The following table gives calculated maximum atomic spin moment, density of states near the Fermi level and Fermi velocity for 6 crystals of space group R-3m. The calculations used vdW-DF-cx and were carried out with SIESTA 5.4.2. All calculations start from structures previously relaxed with PBEsol.

```
crystal,max. spin moment of an atom (μB),DOS within 0.2 eV of the Fermi level (states/eV per atom),mean Fermi velocity (×10⁵ m/s)
Fe2CoNi,2.24,1.4,2.280
Co3Rh,1.64,1.4,2.764
Co3Ir,1.64,1.4,2.820
Co3Ru,1.56,1.3,3.108
CoRh,1.64,1.6,3.514
CoRu,0.41,1.4,4.058
```

Of the crystals listed, Fe2CoNi has the largest maximum atomic spin moment (2.24 μB) and CoRu the smallest (0.41 μB). In general, a higher Fermi velocity is accompanied by a smaller maximum atomic spin moment, with some exceptions. One case that departs from this is CoRh, whose Fermi velocity of 3.514 ×10⁵ m/s exceeds the 3.108 ×10⁵ m/s of Co3Ru, while its maximum atomic spin moment of 1.64 μB is larger than the 1.56 μB of Co3Ru.